**Work function and density of states near the Fermi level of films that contain tungsten**

Here we have 11 films that contain tungsten, and for each one the table lists the work function and density of states near the Fermi level, which we calculated with LDA in PySCF. The structures weren't relaxed again. They had been relaxed with PBE before.

| crystal | crystal structure | film | work function (eV) | DOS within 0.2 eV of the Fermi level (states/eV per atom) |
|---|---|---|---|---|
| WMo(001) | – | 9 Å, Mo at the surface | 5.185 | 0.8 |
| W2Mo3(100) | C2/m | 12.9 Å | 4.561 | 0.7 |
| TaW2Mo(001) | – | 9 Å, Ta at the surface | 5.293 | 0.7 |
| W2Si2GeSn(110) | – | 9 Å, Sn at the surface | 4.765 | 0.7 |
| PtW2Si2Ge(110) | – | 9 Å, Pt at the surface | 5.383 | 0.6 |
| WSiGe(110) | – | 9 Å, Ge at the surface | 4.728 | 0.6 |
| WMoSi3Ge(110) | P4mm | 9.2 Å | 4.651 | 0.5 |
| WSi2(100) | I4/mmm | 9.7 Å | 5.231 | 0.5 |
| Ta5W2N7(11-20) | – | 10 Å, W at the surface | 5.173 | 0.4 |
| NbW2Si6(100) | C2/m | 11.9 Å | 5.040 | 0.3 |
| WP2(010) | Cmc2_1 | 22.4 Å | 5.344 | 0.3 |

Among these crystals, PtW2Si2Ge(110) has the largest work function, 5.383 eV, while W2Mo3(100) has the smallest, 4.561 eV. Knowing the work function of a crystal in this table doesn't really tell you much about its density of states near the Fermi level.